## Crystals of space group P4/mmm: densities

Table of densities for 9 crystals of space group P4/mmm. The calculations were done in the unnamed plane-wave code with PBE. For the mean atomic mass, the formula is all we need, so it isn't a result of the calculations.

```
crystal  density (g/cm³)  mean atomic mass (u)
MgW7                16.6                 163.9
Ti5W                 6.9                  70.5
Zr2ZnN2              6.0                  55.2
Zn                   6.0                  65.4
Ga2SiS               4.5                  49.9
La2O3                4.4                  65.2
Ge2Sb2S              4.4                  84.2
Zn2Si3N              3.5                  38.2
KNbC                 3.1                  48.0
```

Roughly speaking, density follows mean atomic mass: a higher mean atomic mass mostly goes with a higher density. Compare Ge2Sb2S with Zr2ZnN2: mean atomic mass is 84.2 u and 55.2 u, density is 4.4 g/cm³ and 6.0 g/cm³. So Ge2Sb2S has the higher mean atomic mass but the lower density. Why is Ge2Sb2S less dense than Zr2ZnN2 when its atoms are heavier? They take up more space, 32.0 Å³ per atom against 15.2 Å³, and density is simply mean atomic mass divided by volume per atom. The density runs from 3.1 g/cm³ for KNbC up to 16.6 g/cm³ for MgW7.